The table lists the calculated density and mean nearest-neighbour distance of 16 crystals that contain sulfur, obtained with PET-MAD-S 1.6 in UPET. Mean atomic masses are taken from the formulas, not from the calculations.

```json
[
  {"crystal": "Pb2TeS (R-3m)", "density (g/cm³)": 7.744, "mean nearest-neighbour distance (Å)": 3.08, "mean atomic mass (u)": 143.5},
  {"crystal": "Pb6TeSe2S3 (P4/mmm)", "density (g/cm³)": 7.704, "mean nearest-neighbour distance (Å)": 3.04, "mean atomic mass (u)": 135.4},
  {"crystal": "PbBi2Te2S2 (I-4m2)", "density (g/cm³)": 7.225, "mean nearest-neighbour distance (Å)": 2.93, "mean atomic mass (u)": 134.9},
  {"crystal": "CdHg3Te3S (R3m)", "density (g/cm³)": 7.120, "mean nearest-neighbour distance (Å)": 2.69, "mean atomic mass (u)": 141.1},
  {"crystal": "Ag2SnPbS4 (C2/m)", "density (g/cm³)": 6.536, "mean nearest-neighbour distance (Å)": 2.69, "mean atomic mass (u)": 83.7},
  {"crystal": "Cd3HgSeS3 (P3m1)", "density (g/cm³)": 5.607, "mean nearest-neighbour distance (Å)": 2.56, "mean atomic mass (u)": 89.1},
  {"crystal": "InAgTeS (I2_12_12_1)", "density (g/cm³)": 5.510, "mean nearest-neighbour distance (Å)": 2.60, "mean atomic mass (u)": 95.6},
  {"crystal": "Sn5SeS4 (Immm)", "density (g/cm³)": 5.261, "mean nearest-neighbour distance (Å)": 2.91, "mean atomic mass (u)": 80.1},
  {"crystal": "CuS (P6_3mc)", "density (g/cm³)": 4.600, "mean nearest-neighbour distance (Å)": 2.23, "mean atomic mass (u)": 47.8},
  {"crystal": "Ba2CaWS6 (I4/m)", "density (g/cm³)": 4.557, "mean nearest-neighbour distance (Å)": 2.58, "mean atomic mass (u)": 69.1},
  {"crystal": "Zn3SeS2 (Cm)", "density (g/cm³)": 4.548, "mean nearest-neighbour distance (Å)": 2.35, "mean atomic mass (u)": 56.5},
  {"crystal": "BaS (rock salt)", "density (g/cm³)": 4.252, "mean nearest-neighbour distance (Å)": 3.21, "mean atomic mass (u)": 84.7},
  {"crystal": "MgCd2S3 (P3m1)", "density (g/cm³)": 3.909, "mean nearest-neighbour distance (Å)": 2.50, "mean atomic mass (u)": 57.6},
  {"crystal": "AlGaTeS2 (Imm2)", "density (g/cm³)": 3.707, "mean nearest-neighbour distance (Å)": 2.35, "mean atomic mass (u)": 57.7},
  {"crystal": "GaBSO2 (Ima2)", "density (g/cm³)": 3.596, "mean nearest-neighbour distance (Å)": 1.67, "mean atomic mass (u)": 28.9},
  {"crystal": "Rb2S (antifluorite)", "density (g/cm³)": 2.890, "mean nearest-neighbour distance (Å)": 3.36, "mean atomic mass (u)": 67.7}
]
```

Pb2TeS has the highest density in the table (7.744 g/cm³), and Rb2S has the lowest density (2.890 g/cm³). In general, the mean atomic mass is higher for crystals whose density is higher. One exception is CuS, whose density (4.600 g/cm³) is higher than that of Rb2S (2.890 g/cm³) while its mean atomic mass (47.8 u) is lower than that of Rb2S (67.7 u). With a volume per atom of 38.9 Å³ against 17.3 Å³ for CuS, Rb2S has the lower density even though its atoms are heavier. Ag2SnPbS4 and InAgTeS also run counter to the trend, with density values of 6.536 g/cm³ and 5.510 g/cm³ but mean atomic mass values of 83.7 u and 95.6 u, respectively, i.e., a higher density but a lower mean atomic mass for Ag2SnPbS4. InAgTeS has the heavier atoms but also the larger volume per atom, 28.8 Å³ compared with 21.3 Å³ for Ag2SnPbS4. This is why it is less dense than Ag2SnPbS4.

These calculations do not show whether all of these crystals can be made, and some exist only on paper.